# Films that contain silver: minimum direct gap and electron affinity

For 9 films that contain silver, the minimum direct gap and electron affinity were calculated with PBEsol, using VASP 6.6.1, and are collected in the table that follows.

| crystal | crystal structure | film | minimum direct gap (eV) | electron affinity (eV) |
|---|---|---|---|---|
| TaAgS3(001) | Pnma | 12.3 Å | 0.386 | 5.3 |
| InAgO2(11-20) | R-3m | 9.8 Å | 0.454 | 4.7 |
| Ag8SO3(111) | – | 11 Å, S at the surface | 0.626 | 4.6 |
| Ag8SeO3(111) | – | 11 Å, Se at the surface | 0.641 | 4.5 |
| Ag2Se(010) | Cmcm | 7.8 Å | 1.082 | 4.2 |
| AgI(110) | rock salt | 8.5 Å | 1.048 | 4.2 |
| LiAgCl2(110) | P4/mmm | 8.0 Å | 3.096 | 3.7 |
| NaAgBrCl(11-20) | R3m | 8.1 Å | 2.358 | 3.2 |
| KAgSiO3(001) | C2/c | 10.0 Å | 2.329 | 1.8 |

The electron affinity and the minimum direct gap tend to move in opposite directions: where the electron affinity is larger, the minimum direct gap is mostly smaller. Consider, as a counterexample, LiAgCl2(110) and KAgSiO3(001). The electron affinity is 3.7 eV for LiAgCl2(110) and 1.8 eV for KAgSiO3(001), whereas the minimum direct gap is 3.096 eV and 2.329 eV, so the minimum direct gap of LiAgCl2(110) is larger despite its larger electron affinity. The minimum direct gap is largest for LiAgCl2(110), which reaches 3.096 eV, and smallest for TaAgS3(001), which has 0.386 eV.